Minimum optical phonon frequency, density and elastic constant C33 of crystals that contain germanium

For each of 7 crystals that contain germanium the table gives minimum optical phonon frequency, density and elastic constant C33 from PET-OMat-S calculations run in UPET 0.3.1.

```
crystal     structure  min. optical phonon at Γ (cm⁻¹)  density (g/cm³)  C33 (GPa)
Pt4SiGe        P4/mmm                            71.12            14.84        219
ZrVCo6Ge5       P-6m2                           -86.97             8.38        399
CrFeCu4Ge2       R-3m                            37.57             7.94        186
Fe5GeB2        I4/mcm                           140.51             7.66        208
SiGePbC           R3m                            70.53             6.49        148
GeSnS2         P4/mmm                          -162.33             4.68        133
Li3Ge2         P4/mbm                            66.80             3.25         73
```

Crystals with a higher density tend to have a higher elastic constant C33. An exception: Pt4SiGe has a higher density than ZrVCo6Ge5 (14.84 g/cm³ against 8.38 g/cm³), yet its elastic constant C33 is lower (219 GPa against 399 GPa). The elastic constant C33 is highest for ZrVCo6Ge5 (399 GPa) and lowest for Li3Ge2 (73 GPa). A negative frequency in this table stands for an imaginary frequency, so the structure is not stable in this form.